## Computed elastic constant C11, maximum zone-centre phonon frequency without LO shift, mean nearest-neighbour distance and elastic constant C33 across crystals of space group I-4m2

For each of 12 crystals of space group I-4m2, the elastic constant C11, maximum zone-centre phonon frequency without LO shift, mean nearest-neighbour distance and elastic constant C33 were calculated with SevenNet-0, using SevenNet 0.13.0, and are entered in the table.

\begin{tabular}{lrrrr}
\hline
crystal & C11 (GPa) & max. phonon at Γ, no LO shift (cm⁻¹) & mean nearest-neighbour distance (Å) & C33 (GPa) \\
\hline
AlGa2Sb2As & 46.8 & 206.2 & 2.78 & 74.12 \\
BaMnIrAs2 & 100.1 & 207.3 & 2.66 & 65.74 \\
TiAl2Ag & 112.7 & 284.2 & 2.76 & 119.87 \\
GaIn2As2P & 87.5 & 299.0 & 2.55 & 77.87 \\
Mg3Se2S & 77.3 & 318.1 & 2.54 & 66.39 \\
ZrSi4Ge5 & 104.2 & 345.9 & 2.44 & 120.47 \\
HfSi4Ge5 & 104.9 & 348.0 & 2.44 & 125.90 \\
Al5AsP4 & 132.9 & 421.9 & 2.39 & 116.84 \\
ZrGeO4 & 246.9 & 684.7 & 1.95 & 221.27 \\
Zr2SiSnO8 & 306.1 & 900.8 & 1.86 & 382.85 \\
ZrNbSi2O8 & 318.4 & 926.4 & 1.73 & 385.31 \\
CsKNClO8 & 34.4 & 988.0 & 1.69 & 19.59 \\
\hline
\end{tabular}

The highest elastic constant C33 in the table is that of ZrNbSi2O8 (385.31 GPa), the lowest that of CsKNClO8 (19.59 GPa). In crystals whose elastic constant C11 is higher, the elastic constant C33 is mostly higher. BaMnIrAs2 goes against this: its elastic constant C11 is higher than that of AlGa2Sb2As (100.1 GPa against 46.8 GPa), yet its elastic constant C33 of 65.74 GPa is lower than the 74.12 GPa of AlGa2Sb2As. For the 4 entries that contain zirconium, the mean elastic constant C33 comes to 277.48 GPa, against 83.29 GPa for the others.